For 14 crystals that contain platinum we calculated the mean nearest-neighbour distance and density of states near the Fermi level with SCAN in VASP 6.6.1, and the results are in the table below. The mean atomic mass is simply derived from the formula, so it does not depend on the calculations.

```
crystal             mean nearest-neighbour distance (Å)  mean atomic mass (u)  DOS within 0.2 eV of the Fermi level (states/eV per atom)
AgPt3 (Cu3Au type)                                2.779                   173                                                       0.75
Pt2Ge (P6_3/mmc)                                  2.523                   154                                                       0.35
PtRh (R-3m)                                       2.714                   149                                                       1.53
PtRu (P4/nmm)                                     2.639                   148                                                       0.76
PtSn2 (fluorite)                                  2.778                   144                                                       0.29
LiZrPt2 (Heusler)                                 2.742                   122                                                       0.41
Cu3AgPt2 (P3m1)                                   2.587                   115                                                       0.33
PtSi (P2_13)                                      2.424                   112                                                       0.15
PdPtSiGe (Pm)                                     2.427                   101                                                       0.26
NiPtGe2 (P2_1/m)                                  2.380                   100                                                       0.34
NiPtSiGe (Pm)                                     2.349                    89                                                       0.32
Ti2PtIrSi4 (Pm)                                   2.502                    74                                                       0.43
CoNiPtSi6 (I4mm)                                  2.326                    53                                                       0.13
Ni2PtSi6 (P-3m1)                                  2.333                    53                                                       0.26
```

On the whole, the mean nearest-neighbour distance and the density of states near the Fermi level go up together: a larger mean nearest-neighbour distance tends to come with a higher density of states near the Fermi level. The trend breaks for PtSn2 and Ti2PtIrSi4. PtSn2 has a mean nearest-neighbour distance of 2.778 Å and Ti2PtIrSi4 one of 2.502 Å, yet the density of states near the Fermi level is 0.29 states/eV per atom for PtSn2 and 0.43 states/eV per atom for Ti2PtIrSi4, so lower for PtSn2.